The table lists formation energies for 12 crystals of three elements, calculated at the LDA level with VASP. The mean atomic mass is not a calculated result but follows from the formula.

| crystal | structure | formation energy (eV/atom) | mean atomic mass (u) |
|---|---|---|---|
| Ni2CuRu | Cmmm | 0.1338 | 70.50 |
| Ti2Co3Ir3 | R-3m | -0.5138 | 106.15 |
| Ta5CN4 | R-3m | -1.1711 | 97.28 |
| LuYO3 | R3c | -4.0282 | 62.37 |
| Cu8SeS7 | P3m1 | -0.2714 | 50.73 |
| SnSiO4 | P-6m2 | -2.2661 | 35.13 |
| ZrNiGe2 | P4/nmm | -0.6773 | 73.79 |
| CaNbO3 | cubic perovskite | -3.0433 | 36.20 |
| Al5GaN6 | P4/mmm | -1.4212 | 24.06 |
| AsPI6 | R3 | -0.5186 | 108.41 |
| La3ScGe3 | P-6m2 | -0.7052 | 97.08 |
| Si2GeC | R3m | 0.3299 | 35.20 |

The table gives no sign of a systematic relation between formation energy and mean atomic mass. Averaged over the 3 crystals that contain oxygen, the formation energy is -3.1125 eV/atom, compared with -0.5350 eV/atom for the rest. Si2GeC has the highest formation energy in the table (0.3299 eV/atom), and LuYO3 has the lowest formation energy (-4.0282 eV/atom).